## Volume per atom and density of crystals that contain gold, as calculated

What you see in the table are the volume per atom and density of 19 crystals that contain gold, calculated with PBEsol using VASP 6.6.1. Keep in mind that the mean atomic mass comes from the formula, not from the calculations.

| crystal | structure | volume per atom (Å³) | mean atomic mass (u) | density (g/cm³) |
|---|---|---|---|---|
| ZnAu2SnS4 | I-42m | 22.092 | 88.28 | 6.6 |
| Ni2AuSn | P4/mmm | 14.239 | 108.27 | 12.6 |
| InAu6Sb | Pmm2 | 18.374 | 177.30 | 16.0 |
| Ca3Au3SbAsP | P-6 | 20.919 | 104.31 | 8.3 |
| Cs2InAuBr6 | P4/mmm | 32.728 | 105.70 | 5.4 |
| Al2Au | I4/mcm | 17.171 | 83.64 | 8.1 |
| CuAgAu2Sn2 | Immm | 18.732 | 133.80 | 11.9 |
| AuPd2 | CdI2 type | 15.353 | 136.60 | 14.8 |
| Pr2AuO4 | I4/mmm | 14.067 | 77.54 | 9.2 |
| Nb6AlAu | Pm-3 | 17.136 | 97.67 | 9.5 |
| Au2Sb | cubic Laves | 20.181 | 171.90 | 14.1 |
| AuRhBi4 | I422 | 24.123 | 189.30 | 13.0 |
| GaAuNCl | R3m | 14.970 | 79.04 | 8.8 |
| LiAuSb | P-43m | 21.695 | 108.56 | 8.3 |
| Sr2Au3PdGe4 | I2_12_12_1 | 20.558 | 116.31 | 9.4 |
| Ni6Cu2AuSn3 | P-3m1 | 13.309 | 86.03 | 10.7 |
| In3AgAu2 | R3m | 22.322 | 141.04 | 10.5 |
| GaAu | P2_13 | 17.532 | 133.35 | 12.6 |
| Ag3AuS2 | Ibam | 20.695 | 97.45 | 7.8 |

- Of all the crystals here, InAu6Sb has the highest density, at 16.0 g/cm³, and Cs2InAuBr6 has the lowest, at 5.4 g/cm³.
- In general, a higher density comes with a higher mean atomic mass in this table, with some exceptions.
- Pr2AuO4 and Cs2InAuBr6 go against the trend. Pr2AuO4 has the higher density of the two (9.2 g/cm³ versus 5.4 g/cm³), but its mean atomic mass of 77.54 u is lower than the 105.70 u we get for Cs2InAuBr6.
- Why is Cs2InAuBr6 less dense than Pr2AuO4 when its atoms are heavier? They take up more room (32.728 Å³ per atom against 14.067 Å³), and density is mean atomic mass over volume per atom. That fully accounts for it.
- Look also at Ni6Cu2AuSn3 and LiAuSb. Here Ni6Cu2AuSn3 has the higher density, 10.7 g/cm³ against 8.3 g/cm³, while its mean atomic mass, at 86.03 u, is lower than that of LiAuSb, which is 108.56 u.
- Compare the volumes per atom: 21.695 Å³ for LiAuSb and 13.309 Å³ for Ni6Cu2AuSn3. The extra room in LiAuSb more than makes up for its heavier atoms, and because density is mean atomic mass over volume per atom, that explains why LiAuSb is less dense.
- For Ni6Cu2AuSn3 and In3AgAu2 the density is almost equal, 10.7 g/cm³ versus 10.5 g/cm³. The mean atomic mass is not: 86.03 u versus 141.04 u.

These results say nothing about whether every crystal here can be made. Some are known only on paper.